### Computed surface energy, mean nearest-neighbour distance and work function for a set of films with (110) faces

The table below lists the surface energy, mean nearest-neighbour distance and work function of 13 films with (110) faces. All values were calculated with PBE in GPAW 26.7.0.

```
crystal       crystal structure    film  surface energy (J/m²)  mean nearest-neighbour distance (Å)  work function (eV)
Ta3NbC4(110)             P4/mmm  11.2 Å                  1.525                               2.1805                3.64
Al2CoNi(110)             P4/mmm   8.2 Å                  1.757                               2.4434                4.80
TiSi(110)             rock salt   3.6 Å                  1.815                               2.4633                4.56
NbAlRu2(110)            Heusler   4.4 Å                  2.372                               2.5326                4.59
PdIr(110)                P4/mmm   3.9 Å                  2.041                               2.5806                5.28
Ti3Mo4(110)                C2/m  12.7 Å                  2.569                               2.5885                4.32
LiGa2Ru(110)            Heusler   6.4 Å                  1.025                               2.5885                4.30
MnGa(110)                P4/mmm  13.4 Å                  1.411                               2.6300                4.55
Al2Cu(110)                 Immm   4.5 Å                  0.780                               2.6944                4.27
W(110)                      bcc  11.3 Å                  3.282                               2.7040                4.78
MnAlAu2(110)            Heusler   4.5 Å                  0.929                               2.7391                4.54
PbS(110)              rock salt   6.4 Å                  0.564                               2.9141                4.29
Ca(110)                     fcc   9.8 Å                  0.533                               3.8597                2.83
```

Of the crystals in the table, W(110) has the highest surface energy, at 3.282 J/m², and Ca(110) has the lowest, at 0.533 J/m². In most cases, a higher surface energy goes together with a larger work function. Compare Ti3Mo4(110) and Al2CoNi(110): the surface energy is higher for Ti3Mo4(110) (2.569 J/m² as opposed to 1.757 J/m²), yet the work function of Ti3Mo4(110) is smaller, at 4.32 eV against 4.80 eV.